# Maximum shift of a host atom and outward shift of the neighbours of indium vacancies

Here we look at 6 indium vacancies. For each one, r2SCAN+D4 calculations in the unnamed code gave the maximum shift of a host atom and outward shift of the neighbours shown in the table.

```json
[
  {"crystal": "Ca3InO", "crystal structure": "Pm-3m", "defect": "In vacancy, cell of 34 atoms", "max. shift of a host atom (Å)": 0.1, "mean outward shift of neighbours (Å)": 0.07},
  {"crystal": "AlGa3In2N6", "crystal structure": "P3m1", "defect": "In vacancy (site 1 of 2), cell of 35 atoms", "max. shift of a host atom (Å)": 0.2, "mean outward shift of neighbours (Å)": 0.03},
  {"crystal": "In3Cu8Ag", "crystal structure": "R3m", "defect": "In vacancy (next to 3 Ag, 12 Cu and 1 In), cell of 35 atoms", "max. shift of a host atom (Å)": 0.6, "mean outward shift of neighbours (Å)": -0.05},
  {"crystal": "In4AsPO10", "crystal structure": "P1", "defect": "In vacancy (site 4 of 4), cell of 31 atoms", "max. shift of a host atom (Å)": 0.9, "mean outward shift of neighbours (Å)": 0.10},
  {"crystal": "GaInP2", "crystal structure": "P3m1", "defect": "In vacancy, cell of 35 atoms", "max. shift of a host atom (Å)": 0.4, "mean outward shift of neighbours (Å)": -0.30},
  {"crystal": "GaInN2", "crystal structure": "R3m", "defect": "In vacancy, cell of 27 atoms", "max. shift of a host atom (Å)": 0.2, "mean outward shift of neighbours (Å)": 0.04}
]
```

- In this table, maximum shift of a host atom and outward shift of the neighbours show no clear relation.
- The 3 crystals that contain gallium have a mean maximum shift of a host atom of 0.3 Å, the others one of 0.5 Å.
- Start with the extremes: the maximum shift of a host atom is largest for the In vacancy in In4AsPO10, at 0.9 Å, and smallest for the In vacancy in Ca3InO, at 0.1 Å.